Using the unnamed code at the PBE level, the volume per atom and density were obtained for 9 crystals that contain titanium. They are listed below.

| crystal | structure | volume per atom (Å³) | density (g/cm³) |
|---|---|---|---|
| TiH6 | Fm-3m | 5.51 | 2.3 |
| TiAl | CsCl type | 16.17 | 3.8 |
| Ti2SiSe2 | I4/mmm | 19.01 | 4.9 |
| Ti2Cl | P6/mmm | 17.80 | 4.1 |
| TiTa3Si8 | P1 | 14.58 | 7.7 |
| Ti2P3 | R-3m | 15.47 | 4.0 |
| CaTiOs2Br2 | P4mm | 25.16 | 6.9 |
| SrTi | rock salt | 33.76 | 3.3 |
| Zr3TiB4 | P-6m2 | 12.95 | 5.8 |

No clear link between the density and the volume per atom can be seen here. Density in g/cm³ is 1.6605 times the ratio of the mean atomic mass, in u, to the volume per atom, in Å³. At 33.76 Å³, the volume per atom of SrTi is the largest in the table. That of TiH6, 5.51 Å³, is the smallest.